# Volume per atom and phonon-limited electron mobility at 300 K across crystals of space group R-3m

The table below collects the volume per atom and phonon-limited electron mobility at 300 K for 10 crystals of space group R-3m, computed with PBEsol in Quantum ESPRESSO 7.5. For the mobility, the bands were fitted to HSE06 in VASP, and the electron–phonon couplings come from a GGA in Quantum ESPRESSO.

```
crystal   volume per atom (Å³)  electron mobility at 300 K (cm²/(V s))
NaBiS2                  23.468                                      73
ScAlN2                   9.739                                     517
NaYSe2                  24.928                                      38
YScAl2N4                10.516                                     372
KYS2                    24.957                                      35
Y2ScGaN4                12.255                                     322
Sr2HN                   19.169                                      64
MgZnO2                   9.532                                     231
MgCdSe2                 21.392                                     166
RbBiS2                  28.036                                      67
```

Nothing in the table has a phonon-limited electron mobility at 300 K above that of ScAlN2, 517 cm²/(V s), or below that of KYS2, 35 cm²/(V s). There's a trend here: go to a higher phonon-limited electron mobility at 300 K and the volume per atom tends to be smaller. Take NaBiS2 and Sr2HN, though. The phonon-limited electron mobility at 300 K of NaBiS2 is higher, 73 cm²/(V s) to 64 cm²/(V s), but its volume per atom, at 23.468 Å³, is larger than the 19.169 Å³ of Sr2HN. If we take just the 3 crystals that contain scandium, their phonon-limited electron mobility at 300 K averages 404 cm²/(V s), against 96 cm²/(V s) for the other crystals.